### Data set of films with (10-10) faces with surface energy and mean nearest-neighbour distance

Listed below are the surface energy and mean nearest-neighbour distance of 7 films with (10-10) faces, as calculated with SevenNet-0+D3(BJ) in SevenNet 0.13.0.

| crystal | crystal structure | film | surface energy (J/m²) | mean nearest-neighbour distance (Å) |
|---|---|---|---|---|
| MgO(10-10) | wurtzite | 14.3 Å | 1.631 | 1.94 |
| ZnTe(10-10) | wurtzite | 11.1 Å | 0.406 | 2.60 |
| AlN(10-10) | wurtzite | 13.5 Å | 2.558 | 1.85 |
| SiGe2Pb3C6(10-10) | P31m | 5.2 Å | 0.564 | 1.90 |
| BP(10-10) | wurtzite | 11.1 Å | 1.568 | 1.91 |
| CdTe(10-10) | wurtzite | 16.2 Å | 0.315 | 2.80 |
| AlAs(10-10) | wurtzite | 13.9 Å | 0.774 | 2.43 |

Of all entries, AlN(10-10) has the highest surface energy (2.558 J/m²) and CdTe(10-10) the lowest (0.315 J/m²). As a tendency, surface energy drops as mean nearest-neighbour distance grows. Entries with a larger mean nearest-neighbour distance generally show a lower surface energy. For MgO(10-10) and SiGe2Pb3C6(10-10) the tendency is reversed: mean nearest-neighbour distance 1.94 Å against 1.90 Å, surface energy 1.631 J/m² against 0.564 J/m², so MgO(10-10) has the larger mean nearest-neighbour distance but the higher surface energy. With mean nearest-neighbour distance values of 1.90 Å and 1.91 Å, SiGe2Pb3C6(10-10) and BP(10-10) are almost alike in this respect. Their surface energy, however, differs clearly, at 0.564 J/m² and 1.568 J/m².